## Results for point defects in crystals that contain germanium: outward shift of the neighbours and maximum shift of a host atom

The outward shift of the neighbours and maximum shift of a host atom in this table rest on calculations with GFN1-xTB in tblite 0.8.0 and cover 6 point defects in crystals that contain germanium.

| crystal | crystal structure | defect | mean outward shift of neighbours (Å) | max. shift of a host atom (Å) |
|---|---|---|---|---|
| SiGe7 | Cm | Ge vacancy (site 5 of 7), cell of 31 atoms | −0.06 | 0.16 |
| Ge7Sn | P3m1 | Ge vacancy (site 7 of 7), cell of 31 atoms | −0.11 | 0.17 |
| Si2GeSn | P-4m2 | Ge-on-Si antisite, cell of 32 atoms | 0.04 | 0.06 |
| Si4Ge3Sn | Pmm2 | Ge-on-Sn antisite, cell of 32 atoms | −0.15 | 0.15 |
| Si3GeSnC3 | P3m1 | C vacancy (next to 1 Si), cell of 31 atoms | −0.25 | 0.31 |
| SiGe3 | P3m1 | Si vacancy (site 2 of 2), cell of 31 atoms | −0.10 | 0.13 |

The table shows a tendency for the maximum shift of a host atom to be smaller when the outward shift of the neighbours is larger. Against the trend, the maximum shift of a host atom of the Ge vacancy in SiGe7 is larger than that of the Ge-on-Sn antisite in Si4Ge3Sn, 0.16 Å against 0.15 Å, although its outward shift of the neighbours is larger, −0.06 Å against −0.15 Å.